# Exercise: density of states near the Fermi level and mean nearest-neighbour distance for a set of crystals that contain indium

The values in the table were not taken from experiment but calculated with PBEsol in VASP: they gave the density of states near the Fermi level and mean nearest-neighbour distance of 9 crystals that contain indium. Only the mean atomic mass was independent of the calculations, being fixed by the formula of each crystal.

| crystal | DOS within 0.2 eV of the Fermi level (states/eV per atom) | mean atomic mass (u) | mean nearest-neighbour distance (Å) |
|---|---|---|---|
| Y2In (P6_3/mmc) | 1.3 | 97.5 | 3.158 |
| Sr2InTlHg4 (R-3m) | 0.5 | 162.1 | 3.215 |
| In3Ag2Sn (C2/m) | 0.4 | 113.2 | 3.006 |
| InAu (R-3m) | 0.3 | 155.9 | 2.828 |
| GaInNi4Sn2 (Pmmm) | 0.3 | 82.1 | 2.576 |
| ZnInAs (half-Heusler) | 0.3 | 85.0 | 2.822 |
| GaInTe3 (C2/m) | 0.2 | 113.5 | 2.779 |
| InN (WC type) | 0.2 | 64.4 | 2.360 |
| Ga2In2SbN3 (Pm) | 0.1 | 66.6 | 2.122 |

On the whole, the density of states near the Fermi level was higher where the mean nearest-neighbour distance was larger. This did not hold for Sr2InTlHg4 and Y2In. Although the mean nearest-neighbour distance was larger for Sr2InTlHg4 (3.215 Å) than for Y2In (3.158 Å), the density of states near the Fermi level of Sr2InTlHg4 (0.5 states/eV per atom) was lower than that of Y2In (1.3 states/eV per atom). The largest mean nearest-neighbour distance in the table belonged to Sr2InTlHg4, at 3.215 Å, while Ga2In2SbN3 had the smallest mean nearest-neighbour distance, at 2.122 Å.